Calculation setup: WC, code FLEUR. The table gives Fermi velocity and density of states near the Fermi level for 12 crystals of the CsCl type. The structures had been relaxed with PBEsol beforehand. The average atomic mass column is taken from the chemical formula, not computed.

| crystal | mean atomic mass (u) | mean Fermi velocity (×10⁵ m/s) | DOS within 0.2 eV of the Fermi level (states/eV per atom) |
|---|---|---|---|
| AgW | 145.86 | 3.90 | 1.2 |
| TaRu | 141.01 | 3.49 | 1.5 |
| InPd | 110.62 | 10.52 | 0.3 |
| CdAg | 110.14 | 14.61 | 0.2 |
| NbRu | 96.99 | 3.45 | 1.5 |
| ZnRh | 84.14 | 4.75 | 0.8 |
| TiPd | 77.14 | 3.68 | 1.5 |
| CaCd | 76.24 | 6.94 | 0.7 |
| VRu | 76.01 | 3.07 | 1.6 |
| ScPd | 75.69 | 6.25 | 0.7 |
| AlAg | 67.43 | 8.58 | 0.5 |
| MgAg | 66.09 | 12.86 | 0.3 |

Of all entries, VRu has the highest density of states near the Fermi level, at 1.6 states/eV per atom. CdAg has the lowest, at 0.2 states/eV per atom. Sorting by Fermi velocity roughly reverses the order by density of states near the Fermi level, with a higher Fermi velocity usually meaning a lower density of states near the Fermi level.